# Crystals that contain chromium: transverse speed of sound, shear modulus and longitudinal speed of sound

Calculations with MACE-MPA-0 in MACE 0.3.16 give the transverse speed of sound, shear modulus and longitudinal speed of sound shown here. The set holds 9 crystals that contain chromium. Unlike the other values, the mean atomic mass is not computed. It is read off the formula.

```
crystal,structure,transverse speed of sound (km/s),shear modulus (GPa),mean atomic mass (u),longitudinal speed of sound (km/s)
CaY2CrO6,R-3,2.81,36.61,36.6,5.8
Hf3Nb2Cr3N8,Pm,3.02,90.16,61.8,5.9
KCrS2,R-3m,3.40,36.31,38.8,6.0
CrH2,fluorite,3.72,71.90,18.0,6.2
CrFeNi2,Pmmm,3.55,103.53,56.3,6.3
HfCrCN,P4/mmm,3.92,157.83,64.1,6.6
Cr6AlGa,Pm-3,4.05,113.56,51.1,6.9
TiCrN2,P4/mmm,3.80,87.04,32.0,7.4
TiCrN2,P6_3/mmc,4.18,102.24,32.0,7.9
```

Of all the crystals here, TiCrN2 (P6_3/mmc) has the highest longitudinal speed of sound. Its value is 7.9 km/s. The lowest longitudinal speed of sound is that of CaY2CrO6, 5.8 km/s. Look at longitudinal speed of sound and transverse speed of sound side by side. A higher longitudinal speed of sound usually comes with a higher transverse speed of sound. Take CrFeNi2 and CrH2. CrFeNi2 has the higher longitudinal speed of sound, 6.3 km/s against 6.2 km/s. But its transverse speed of sound is lower, 3.55 km/s against 3.72 km/s. Of the crystals listed, 4 contain nitrogen. On average their longitudinal speed of sound is 7.0 km/s, against 6.2 km/s for the rest.